Here we have 9 crystals of space group P3m1 that contain sulfur. Their lattice parameter a, density of states near the Fermi level and density were computed with PBE+D3(BJ), using VASP 6.6.1. The formula alone gives the mean atomic mass, so that column does not depend on the calculations.

```json
[
  {"crystal": "Li2Ga2Se3S", "a (Å)": 3.6400, "DOS within 0.2 eV of the Fermi level (states/eV per atom)": 0.12, "mean atomic mass (u)": 52.8, "density (g/cm³)": 4.402},
  {"crystal": "Ti3Se5S", "a (Å)": 3.4585, "DOS within 0.2 eV of the Fermi level (states/eV per atom)": 0.31, "mean atomic mass (u)": 63.4, "density (g/cm³)": 5.243},
  {"crystal": "NbGaSe2S2", "a (Å)": 3.3977, "DOS within 0.2 eV of the Fermi level (states/eV per atom)": 0.79, "mean atomic mass (u)": 64.1, "density (g/cm³)": 5.457},
  {"crystal": "TiMoSe3S", "a (Å)": 3.3246, "DOS within 0.2 eV of the Fermi level (states/eV per atom)": 0.21, "mean atomic mass (u)": 68.8, "density (g/cm³)": 5.820},
  {"crystal": "HfMoTeS3", "a (Å)": 3.3250, "DOS within 0.2 eV of the Fermi level (states/eV per atom)": 0.58, "mean atomic mass (u)": 83.0, "density (g/cm³)": 6.773},
  {"crystal": "NbPtSe2S2", "a (Å)": 3.5137, "DOS within 0.2 eV of the Fermi level (states/eV per atom)": 0.50, "mean atomic mass (u)": 85.0, "density (g/cm³)": 6.983},
  {"crystal": "TaMoTe2S2", "a (Å)": 3.3943, "DOS within 0.2 eV of the Fermi level (states/eV per atom)": 0.61, "mean atomic mass (u)": 99.4, "density (g/cm³)": 7.782},
  {"crystal": "InAuSeS", "a (Å)": 4.2638, "DOS within 0.2 eV of the Fermi level (states/eV per atom)": 0.16, "mean atomic mass (u)": 105.7, "density (g/cm³)": 6.631},
  {"crystal": "NbPt2Te4S2", "a (Å)": 3.7951, "DOS within 0.2 eV of the Fermi level (states/eV per atom)": 0.57, "mean atomic mass (u)": 117.5, "density (g/cm³)": 8.667}
]
```

- There is a clear tendency in the table for a higher density to come with a higher mean atomic mass.
- The tendency does not hold for NbPtSe2S2 and InAuSeS. The density is 6.983 g/cm³ for NbPtSe2S2 and 6.631 g/cm³ for InAuSeS, while the mean atomic mass is 85.0 u and 105.7 u respectively, so the mean atomic mass of NbPtSe2S2 is lower.
- Density depends on both mass and volume. For InAuSeS the heavier atoms are outweighed by the larger volume per atom, 26.5 Å³ compared with 20.2 Å³ for NbPtSe2S2, so InAuSeS ends up less dense.
- Looking at the density, NbPt2Te4S2 sits at the top with 8.667 g/cm³, while Li2Ga2Se3S is at the bottom with 4.402 g/cm³.
- The 6 crystals that contain selenium have a mean density of 5.756 g/cm³, and the others one of 7.741 g/cm³.